## Band gaps: results for crystals that contain chlorine

This table holds band gaps for 10 crystals that contain chlorine. The calculations used PBE0 as implemented in the unnamed plane-wave code. Mean atomic masses come from the formulas, not from the calculations.

| crystal | structure | mean atomic mass (u) | band gap (eV) |
|---|---|---|---|
| AlCl3 | C2/m | 33 | 7.68 |
| CaCl2 | rutile | 37 | 7.61 |
| KCl | rock salt | 37 | 7.17 |
| CdCl2 | R-3m | 61 | 5.52 |
| RbCl | rock salt | 60 | 6.99 |
| SrCl2 | fluorite | 53 | 7.32 |
| BaHCl | P4/nmm | 58 | 5.11 |
| KCl | zinc blende | 37 | 6.77 |
| CsPbCl3 | cubic perovskite | 89 | 3.25 |
| KCl | CsCl type | 37 | 6.94 |

Across the table, the band gap ranges from 3.25 eV for CsPbCl3 to 7.68 eV for AlCl3. In most cases, the crystal with the higher mean atomic mass has the smaller band gap. SrCl2 is an exception. Its mean atomic mass is higher than that of KCl (zinc blende) (53 u against 37 u), but its band gap is larger (7.32 eV against 6.77 eV).